The table below lists the densities of states near the Fermi level of 15 crystals of three elements, as calculated with rev-vdW-DF2 in VASP. Before these calculations, the structures had been relaxed using r2SCAN. The mean atomic mass given in the table was not a result of the calculations but followed from the chemical formula.

| crystal | mean atomic mass (u) | DOS within 0.2 eV of the Fermi level (states/eV per atom) |
|---|---|---|
| La5As4P (Immm) | 103 | 0.09 |
| HfTa2C3 (P-3m1) | 96 | 0.27 |
| Ru4AsP (P4mm) | 85 | 1.13 |
| NbAlRu2 (Heusler) | 81 | 0.08 |
| BaBiO3 (Fm-3m) | 79 | 0.07 |
| Nb2VNi (Ama2) | 74 | 1.37 |
| YRu2Si2 (I4/mmm) | 69 | 0.50 |
| Si4GeSn3 (Cmm2) | 68 | 0.04 |
| HfMo2Si6 (C222) | 60 | 0.25 |
| Cu3SbS4 (I-42m) | 55 | 0.20 |
| Ni2SiGe (P2_1/m) | 55 | 0.31 |
| V3GeN (Cmcm) | 48 | 0.77 |
| V2GaC (P6_3/mmc) | 46 | 0.59 |
| Si4GeC (Imm2) | 33 | 0.03 |
| VCrO3 (R3c) | 30 | 0.73 |

Of the crystals in the table, Nb2VNi had the highest density of states near the Fermi level, at 1.37 states/eV per atom, and Si4GeC the lowest, at 0.03 states/eV per atom. The values did not reveal any clear connection between the density of states near the Fermi level and the mean atomic mass. Splitting the table gave a mean density of states near the Fermi level of 0.86 states/eV per atom for the 4 crystals that contain vanadium and of 0.27 states/eV per atom for the others.